The table below lists the effective hole mass and band gap of 13 crystals that contain aluminium, all calculated with PBEsol in SIESTA. All crystal structures were relaxed beforehand with r2SCAN.

| crystal | structure | hole mass (mₑ) | band gap (eV) |
|---|---|---|---|
| Al2GaIn3N6 | Cm | 0.413 | 1.0 |
| ZrAl2PbO6 | R32 | 1.236 | 2.1 |
| Sc2AlGaN4 | P3m1 | 3.158 | 2.7 |
| YSc3Al2O9 | P3m1 | 2.381 | 2.8 |
| ScAlGa2O6 | P-6m2 | 0.701 | 2.6 |
| LiAlO2 | Pna2_1 | 2.872 | 5.0 |
| BaAl2SnO6 | R32 | 1.019 | 0.3 |
| Al6Sb2As3P | Pm | 0.230 | 0.7 |
| LaScAl2O6 | I-42m | 1.027 | 3.0 |
| BaHfAl2O6 | P4/mmm | 2.027 | 2.0 |
| BaZrAl2O6 | P2_1/c | 1.425 | 4.0 |
| Sc2Al3InN6 | C2/m | 0.601 | 2.0 |
| Sc3Al2InN6 | Cm | 0.411 | 1.1 |

Moving to entries with a larger band gap, one usually finds that the effective hole mass is larger as well. One deviation concerns LaScAl2O6 and BaHfAl2O6, where the band gap is larger for LaScAl2O6 (3.0 eV, compared with 2.0 eV for BaHfAl2O6) but the effective hole mass of LaScAl2O6 (1.027 mₑ) is smaller than that of BaHfAl2O6 (2.027 mₑ). Across the table, the effective hole mass ranges from 0.230 mₑ for Al6Sb2As3P to 3.158 mₑ for Sc2AlGaN4. A mean effective hole mass of 0.475 mₑ is found for the 3 entries that contain indium, while the remaining entries give 1.608 mₑ.

As is usual for PBEsol, the calculated band gaps tend to be smaller than measured ones.